We use ABINIT 10.8.3 with G0W0@LDA to calculate the minimum direct gaps of 11 crystals that contain sulfur. The table shows the results. The crystal structures come from an earlier relaxation with r2SCAN. We obtain the mean atomic mass from the formula, not from the calculations.

```
crystal,mean atomic mass (u),minimum direct gap (eV)
AlCuS2 (P6_3/mmc),38.66,2.6
K2S (antifluorite),36.75,4.3
AlAgS2 (P6_3/mmc),49.74,3.0
CaMgS2 (P4/mmm),32.13,3.6
ZnS (zinc blende),48.72,3.3
MgS (zinc blende),28.18,5.0
CsLi3S2 (P-3m1),36.31,4.6
CdS (zinc blende),72.23,2.1
Rb2S (antifluorite),67.67,3.9
ZnS (wurtzite),48.72,3.4
Cd3SeS2 (P3m1),80.05,1.2
```

MgS has the largest minimum direct gap in the table (5.0 eV), and Cd3SeS2 has the smallest minimum direct gap (1.2 eV). The minimum direct gap and the mean atomic mass mostly move in opposite directions: a larger minimum direct gap usually comes with a lower mean atomic mass. The trend breaks for Rb2S and AlCuS2. Although the minimum direct gap of Rb2S is larger (3.9 eV, compared with 2.6 eV for AlCuS2), the mean atomic mass of Rb2S is higher (67.67 u, compared with 38.66 u).